**Calculated degree of spin polarisation near the Fermi level and density of states near the Fermi level for crystals that contain chromium**

The degree of spin polarisation near the Fermi level and density of states near the Fermi level given below for 14 crystals that contain chromium come from calculations with AM05 in SIESTA. The geometries used here come from earlier relaxations with PBE. The mean atomic mass needs no calculation, as it follows from the formula alone.

| crystal | degree of spin polarisation (%) | DOS within 0.2 eV of the Fermi level (states/eV per atom) | mean atomic mass (u) |
|---|---|---|---|
| CrWCN (R3m) | 65.2 | 0.3 | 65.46 |
| CrTeC (Pmn2_1) | 58.7 | 0.4 | 63.87 |
| ZrCr4N5 (R-3m) | 57.0 | 0.8 | 36.92 |
| CrRuCN (R3m) | 48.7 | 0.8 | 44.77 |
| CrNiPdPt (Cmmm) | 44.4 | 1.3 | 103.05 |
| VCrCN (R3m) | 44.2 | 0.7 | 32.24 |
| NbCrC2 (R-3m) | 34.7 | 0.6 | 42.23 |
| CrFeTe2 (Imm2) | 30.3 | 0.9 | 90.76 |
| LaCrPO (P4/nmm) | 26.9 | 0.3 | 59.47 |
| CrBiPO (P4/nmm) | 17.9 | 0.4 | 76.99 |
| NaCrN2 (I-42d) | 16.8 | 0.5 | 25.75 |
| La2CrFeO6 (R-3) | 13.1 | 0.7 | 48.17 |
| CrMoCN (R3m) | 10.7 | 0.4 | 43.49 |
| CrSbPO (P4/nmm) | 5.7 | 0.5 | 55.18 |

The degree of spin polarisation near the Fermi level is highest for CrWCN (65.2 %) and lowest for CrSbPO (5.7 %). We see no clear connection between the degree of spin polarisation near the Fermi level and the mean atomic mass among these crystals. The mean degree of spin polarisation near the Fermi level is 15.9 % among the 4 crystals that contain oxygen and 41.1 % among those that do not.

Calculations of this kind leave open whether every crystal here can be made, and some of them exist only on paper.